This entry holds the elastic constant C11 and volume per atom of 14 crystals of space group P3m1 that contain sulfur, as calculated with SevenNet-0 in SevenNet.

```
crystal      C11 (GPa)  volume per atom (Å³)
CdSiCS             186                 16.00
Zn3BeS4            115                 18.86
Zn2Be2SeS3         115                 18.16
Zn5HgSe2S4          91                 22.42
Be3HgSeS3           81                 17.27
Zn2Cd2SeS3          80                 23.92
ZnCd2HgS4           75                 24.92
Mg5HgSe2S4          72                 25.03
Mg3TeS2             70                 26.51
Mg3Cd3Se2S4         69                 25.98
Mg2TeS              67                 28.38
MgHg2SeS2           64                 27.00
MgCdSeS             61                 26.45
RbLiSO              32                 24.56
```

CdSiCS has the highest elastic constant C11 here, at 186 GPa, and RbLiSO the lowest, at 32 GPa. There is a tendency for the elastic constant C11 to go down as the volume per atom goes up, with some exceptions. Compare Mg3TeS2 and RbLiSO: volume per atom 26.51 Å³ and 24.56 Å³, elastic constant C11 70 GPa and 32 GPa. Here the crystal with the larger volume per atom has the higher elastic constant C11, against the trend.